# Calculated shear modulus, bulk modulus and formation energy for crystals of three elements

Below are shear modulus, bulk modulus and formation energy of 13 crystals of three elements. We calculated them with UPET 0.3.1 at the PET-OMat-S+D3(BJ) level.

```json
[
  {"crystal": "Y3Sc4N7", "structure": "C2/m", "shear modulus (GPa)": 138, "bulk modulus (GPa)": 178.9, "formation energy (eV/atom)": -2.00},
  {"crystal": "FeSeS", "structure": "P2_12_12", "shear modulus (GPa)": 110, "bulk modulus (GPa)": 150.7, "formation energy (eV/atom)": -0.57},
  {"crystal": "ScIn2N3", "structure": "Cmc2_1", "shear modulus (GPa)": 48, "bulk modulus (GPa)": 130.2, "formation energy (eV/atom)": -0.62},
  {"crystal": "Ga3In2P5", "structure": "R3m", "shear modulus (GPa)": 38, "bulk modulus (GPa)": 72.9, "formation energy (eV/atom)": -0.28},
  {"crystal": "CaLiSb", "structure": "P4/nmm", "shear modulus (GPa)": 31, "bulk modulus (GPa)": 40.8, "formation energy (eV/atom)": -0.98},
  {"crystal": "BiSbSe3", "structure": "C2/m", "shear modulus (GPa)": 20, "bulk modulus (GPa)": 37.9, "formation energy (eV/atom)": -0.34},
  {"crystal": "Cu3SbS3", "structure": "R3c", "shear modulus (GPa)": 18, "bulk modulus (GPa)": 49.1, "formation energy (eV/atom)": -0.23},
  {"crystal": "Bi6TeSe5", "structure": "P3m1", "shear modulus (GPa)": 17, "bulk modulus (GPa)": 38.5, "formation energy (eV/atom)": -0.30},
  {"crystal": "Cd4TeS3", "structure": "P-4m2", "shear modulus (GPa)": 14, "bulk modulus (GPa)": 53.2, "formation energy (eV/atom)": -0.58},
  {"crystal": "Hg3Te2Se", "structure": "P3m1", "shear modulus (GPa)": 12, "bulk modulus (GPa)": 40.7, "formation energy (eV/atom)": -0.10},
  {"crystal": "GaCuI4", "structure": "C2/m", "shear modulus (GPa)": 12, "bulk modulus (GPa)": 22.9, "formation energy (eV/atom)": -0.53},
  {"crystal": "Sb3As5Se12", "structure": "Pm", "shear modulus (GPa)": 10, "bulk modulus (GPa)": 27.4, "formation energy (eV/atom)": -0.15},
  {"crystal": "Mg2AsBr", "structure": "R3m", "shear modulus (GPa)": 10, "bulk modulus (GPa)": 29.1, "formation energy (eV/atom)": -0.76}
]
```

On the whole, the shear modulus is higher in crystals whose bulk modulus is higher. Cd4TeS3 and BiSbSe3 go against this tendency. Cd4TeS3 has the higher bulk modulus (53.2 GPa against 37.9 GPa), but its shear modulus is lower (14 GPa against 20 GPa).